## Computed values of density and mean nearest-neighbour distance for crystals that contain cobalt

The table below lists the density and mean nearest-neighbour distance of 14 crystals that contain cobalt, calculated with MEAM in LAMMPS. Unlike the other columns, the mean atomic mass is not obtained from the calculations but from the composition.

| crystal | structure | density (g/cm³) | mean atomic mass (u) | mean nearest-neighbour distance (Å) |
|---|---|---|---|---|
| Al5Co2 | P6_3/mmc | 4.24 | 36.1 | 2.418 |
| AlCo | P2_13 | 5.87 | 43.0 | 2.398 |
| Al4CoNi3 | Im-3m | 5.99 | 42.9 | 2.490 |
| Al4Co3Ni | Im-3m | 6.08 | 42.9 | 2.479 |
| MnFe6Co | I4/mmm | 7.95 | 56.1 | 2.479 |
| Fe4Co | I4/m | 8.04 | 56.5 | 2.469 |
| Fe4Co | Fmmm | 8.08 | 56.5 | 2.460 |
| FeCo | Imma | 8.25 | 57.4 | 2.439 |
| TiCo5 | R32 | 8.26 | 57.1 | 2.506 |
| FeCo | Cmme | 8.37 | 57.4 | 2.433 |
| FeCo3 | C2/m | 8.55 | 58.2 | 2.483 |
| FeCo3 | P-6m2 | 8.60 | 58.2 | 2.494 |
| MnCo3 | Cu3Au type | 8.62 | 57.9 | 2.509 |
| Co2Pd | Immm | 9.96 | 74.8 | 2.573 |

Co2Pd shows the largest mean nearest-neighbour distance, 2.573 Å, whereas AlCo shows the smallest, 2.398 Å. In most cases, a crystal with a higher density also has a larger mean nearest-neighbour distance. FeCo (Cmme) and Al4CoNi3 run against this tendency. FeCo (Cmme) has the higher density of the two (8.37 g/cm³ against 5.99 g/cm³), yet its mean nearest-neighbour distance is smaller (2.433 Å against 2.490 Å).